For 8 crystals of space group P6/mmm, the density and volume per atom were calculated with PBEsol in VASP and are given in the table. The mean atomic mass column is derived from the formula, not from the calculations.

| crystal | density (g/cm³) | volume per atom (Å³) | mean atomic mass (u) |
|---|---|---|---|
| LaZn3Pb2 | 8.86 | 23.414 | 124.91 |
| KYAg10 | 8.27 | 20.201 | 100.56 |
| KYAu10 | 14.40 | 20.154 | 174.81 |
| RhSn | 9.62 | 19.130 | 110.81 |
| GdAg3Si2 | 8.14 | 18.267 | 89.50 |
| LaGa2Rh3 | 9.49 | 17.126 | 97.85 |
| KYCu10 | 7.18 | 14.720 | 63.62 |
| MgMn6Ge6 | 7.41 | 13.618 | 60.75 |

The values of volume per atom span from 23.414 Å³ for LaZn3Pb2 down to 13.618 Å³ for MgMn6Ge6. The mean atomic mass and the volume per atom tend to rise together across the table. The tendency does not hold for KYAu10 and LaZn3Pb2. Although KYAu10 has a higher mean atomic mass, 174.81 u against 124.91 u, its volume per atom of 20.154 Å³ is smaller than the 23.414 Å³ of LaZn3Pb2. The volume per atom along KYCu10 14.720 Å³, KYAg10 20.201 Å³, KYAu10 20.154 Å³ shows no steady trend down the group.